The table below lists the Poisson's ratio, elastic constant C44 and density of 6 crystals of space group P3m1. All values were calculated with PBEsol in GPAW.

```
crystal    Poisson's ratio  C44 (GPa)  density (g/cm³)
Zn3CdO4              0.391       23.6            6.065
Ga2BSb3              0.253       34.1            5.747
ZnBeTeSe             0.272       27.3            5.230
CaMgTe2              0.426        2.9            3.487
Al2InSb3             0.272       23.1            4.808
CsTiTlBr6            0.339        1.4            4.995
```

Of all entries, Zn3CdO4 has the highest density (6.065 g/cm³) and CaMgTe2 has the lowest density (3.487 g/cm³). Crystals with a higher density tend to have a higher elastic constant C44 as well, though the trend has exceptions. There are exceptions, Zn3CdO4 among them. Its density (6.065 g/cm³) is higher than that of Ga2BSb3 (5.747 g/cm³), while its elastic constant C44 (23.6 GPa) is lower than that of Ga2BSb3 (34.1 GPa).